For this exercise we took 8 crystals with the fluorite structure and calculated their effective electron mass and minimum direct gap with revPBE, using FLEUR MaX-R8.1. The results are in the table. The structures used here came from an earlier relaxation with PBE. Unlike the other columns, the mean atomic mass needed no calculation. We worked it out from the formula.

```
crystal  electron mass (mₑ)  mean atomic mass (u)  minimum direct gap (eV)
CaF2                    0.6                 26.02                    7.667
SrF2                    0.5                 41.87                    7.176
BaF2                    0.5                 58.44                    7.016
MgF2                    0.5                 20.77                    7.009
HfO2                    0.9                 70.16                    3.855
ZrO2                    0.8                 41.07                    3.795
CdF2                    0.4                 50.14                    3.636
TiO2                    0.8                 26.62                    1.820
```

Of all the crystals, HfO2 had the largest effective electron mass (0.9 mₑ), while CdF2 had the smallest (0.4 mₑ). We also compared the effective electron mass with the minimum direct gap, but in this table the two showed no clear relation. The mean effective electron mass was 0.8 mₑ for the 3 crystals that contain oxygen and 0.5 mₑ for all the others.